For 13 films with (110) faces, the mean nearest-neighbour distance and surface energy were determined by calculation. The method was EAM and the code was LAMMPS.

| crystal | crystal structure | film | mean nearest-neighbour distance (Å) | surface energy (J/m²) |
|---|---|---|---|---|
| AgPb(110) | CsCl type | 15.5 Å | 3.044 | 0.52 |
| Al(110) | fcc | 12.8 Å | 2.848 | 1.01 |
| Ag(110) | fcc | 8.6 Å | 2.834 | 0.76 |
| TiAg2Au(110) | P4/mmm | 7.1 Å | 2.790 | 1.04 |
| TaMo(110) | CsCl type | 9.0 Å | 2.750 | 2.16 |
| TiCu(110) | P4/nmm | 6.6 Å | 2.604 | 1.51 |
| Ni3Pt(110) | P4/mmm | 3.7 Å | 2.511 | 2.28 |
| NiCu(110) | P4/mmm | 10.5 Å | 2.502 | 1.68 |
| CoCu3(110) | Pmmm | 8.1 Å | 2.502 | 1.60 |
| NiCu3(110) | Pmmm | 8.3 Å | 2.500 | 2.19 |
| Fe3Ni2(110) | I4/mmm | 5.3 Å | 2.496 | 1.66 |
| FeNi2(110) | Pmmm | 6.0 Å | 2.436 | 1.67 |
| FeCo(110) | CsCl type | 10.0 Å | 2.433 | 1.76 |

The surface energy and the mean nearest-neighbour distance broadly move in opposite directions: where the former is higher, the latter is usually smaller. One exception is Ni3Pt(110) relative to FeNi2(110). The surface energy is 2.28 J/m² for Ni3Pt(110) and 1.67 J/m² for FeNi2(110), but the mean nearest-neighbour distance of Ni3Pt(110), 2.511 Å, is larger than the 2.436 Å of FeNi2(110). Averaged over the 3 crystals that contain silver, the surface energy is 0.77 J/m². For the other crystals the mean is 1.75 J/m².